## Degree of spin polarisation near the Fermi level, net spin moment per atom, formation energy and Fermi velocity for a set of crystals that contain iron

The following 8 crystals that contain iron are listed with their degree of spin polarisation near the Fermi level, net spin moment per atom, formation energy and Fermi velocity, as calculated with PBEsol in the program SIESTA 5.4.2.

```
crystal   structure  degree of spin polarisation (%)  net moment per atom (μB)  formation energy (eV/atom)  mean Fermi velocity (×10⁵ m/s)
CrAlFe2     Heusler                             83.6                      0.23                      −0.154                             1.3
Fe2AsCl         R3m                             48.5                      1.02                       0.081                             1.3
Fe2AsI          R3m                             17.4                      1.08                       0.214                             2.2
Fe2AsBr         R3m                             55.2                      1.11                       0.278                             1.4
FeCoNiPt       Pmm2                             61.7                      1.37                      −0.067                             2.8
FeCo2Pd        Pmm2                             69.6                      1.60                       0.086                             2.6
Fe2PdPt      I4/mmm                             48.1                      1.65                      −0.141                             4.5
MnFe2Co      P4/mmm                             17.9                      1.88                       0.054                             2.1
```

On the whole, the Fermi velocity and the net spin moment per atom rise together: where the Fermi velocity is higher, the net spin moment per atom is mostly larger too. The trend does not hold everywhere. Compared with MnFe2Co, FeCoNiPt has a higher Fermi velocity (2.8 ×10⁵ m/s against 2.1 ×10⁵ m/s), but its net spin moment per atom is smaller (1.37 μB against 1.88 μB). On average, the net spin moment per atom is 1.62 μB for the 3 crystals that contain cobalt and 1.02 μB for the rest. The net spin moment per atom ranges from 0.23 μB for CrAlFe2 to 1.88 μB for MnFe2Co. Going down a group of the periodic table does not change the net spin moment per atom in a single direction here: Fe2AsCl 1.02 μB, Fe2AsBr 1.11 μB, Fe2AsI 1.08 μB.